**Results for crystals of space group Pm that contain phosphorus: volume per atom and band gap**

For 9 crystals of space group Pm that contain phosphorus, the volume per atom and band gap were calculated with PBE+D3(BJ), using GPAW, and are collected in the table below.

| crystal | volume per atom (Å³) | band gap (eV) |
|---|---|---|
| ZrHfP2Cl2 | 22.748 | 1.732 |
| LuNbP2I2 | 26.415 | 1.028 |
| Ag2PH2Cl | 17.428 | 0.849 |
| Ti2AsPCl2 | 19.822 | 0.638 |
| Al4SbAsP2 | 22.926 | 0.585 |
| In4SbAsP2 | 28.431 | 0.000 |
| Ga4SbAsP2 | 23.238 | 0.000 |
| ZrPtP2F2 | 17.880 | 0.000 |
| AlB7P2N6 | 11.655 | 0.000 |

Among the crystals, 3 contain chlorine. Their mean band gap is 1.073 eV, while the other crystals have a mean of 0.269 eV. Sorting the crystals by band gap leaves the volume per atom without any clear order, so the two appear unrelated in this set.